## Computed minimum direct gaps for a set of crystals of space group P-43m

Below we give the minimum direct gaps for 10 crystals of space group P-43m, as calculated with HSE06 in PySCF 2.15.1. The geometries stem from an earlier relaxation at the PBEsol level. We derive the mean atomic mass from each formula, independently of the calculations.

```
crystal   mean atomic mass (u)  minimum direct gap (eV)
VCu3Te4                  94.00                    1.389
Al4SbAs3                 56.81                    1.402
Li4BrN                   20.28                    1.492
Y3AlN4                   43.72                    1.721
Au4BrN                  146.97                    1.853
GaAl3As4                 56.29                    2.023
Ga3AlN4                  36.52                    3.534
Sc3AlN4                  27.23                    3.764
AlB3N4                   14.43                    5.013
H4BrN                    16.32                    5.520
```

A higher mean atomic mass mostly goes with a smaller minimum direct gap in this set. GaAl3As4 and Li4BrN illustrate a departure: the mean atomic mass is 56.29 u for GaAl3As4 and 20.28 u for Li4BrN, but the minimum direct gap of GaAl3As4 (2.023 eV) is larger than that of Li4BrN (1.492 eV).